Exercise: band gap and lattice parameter a across crystals with the half-Heusler structure

In this exercise we work with 8 crystals with the half-Heusler structure, whose band gap and lattice parameter a were computed at the r2SCAN+D3(BJ) level in the unnamed code.

| crystal | band gap (eV) | a (Å) |
|---|---|---|
| LiCuS | 1.5 | 5.48 |
| LiZnP | 1.5 | 5.66 |
| CeSO | 1.3 | 6.06 |
| CeSeO | 1.1 | 6.27 |
| MgCuBi | 0.0 | 6.31 |
| LiMgBi | 0.0 | 6.44 |
| CeTeO | 0.8 | 6.68 |
| MgHgBi | 0.0 | 6.93 |

As a rule, though not without exceptions, a larger lattice parameter a goes with a smaller band gap in this table. Compare CeTeO with MgCuBi. With 6.68 Å against 6.31 Å, CeTeO has the larger lattice parameter a, and still its band gap is larger: 0.8 eV against 0.0 eV.